For 10 crystals of two elements, the volume per atom and density were calculated in MACE with MACE-MPA-0, and the table collects the results. The mean atomic mass followed directly from the chemical formula.

| crystal | mean atomic mass (u) | volume per atom (Å³) | density (g/cm³) |
|---|---|---|---|
| WMo (Cmm2) | 140 | 15.9 | 14.7 |
| FeNi5 (Pmmm) | 58 | 11.1 | 8.7 |
| FeCo (Cmmm) | 57 | 11.6 | 8.2 |
| Fe3Co (Cu3Au type) | 57 | 11.8 | 8.0 |
| CuSn (NiAs type) | 91 | 19.4 | 7.8 |
| Mn4N (Pm-3m) | 47 | 10.4 | 7.4 |
| Ti3Sn (Cu3Au type) | 66 | 18.0 | 6.0 |
| AgTe (zinc blende) | 118 | 32.5 | 6.0 |
| Sr3Hg2 (P4/mbm) | 133 | 36.7 | 6.0 |
| In2Sn (antifluorite) | 116 | 32.4 | 6.0 |

- The smallest volume per atom in the table belonged to Mn4N (10.4 Å³), the largest to Sr3Hg2 (36.7 Å³).
- As a tendency, crystals with a larger volume per atom also showed a higher mean atomic mass.
- A counterexample was In2Sn compared with WMo. Its volume per atom of 32.4 Å³ exceeded the 15.9 Å³ of WMo, but its mean atomic mass of 116 u was lower than the 140 u of WMo.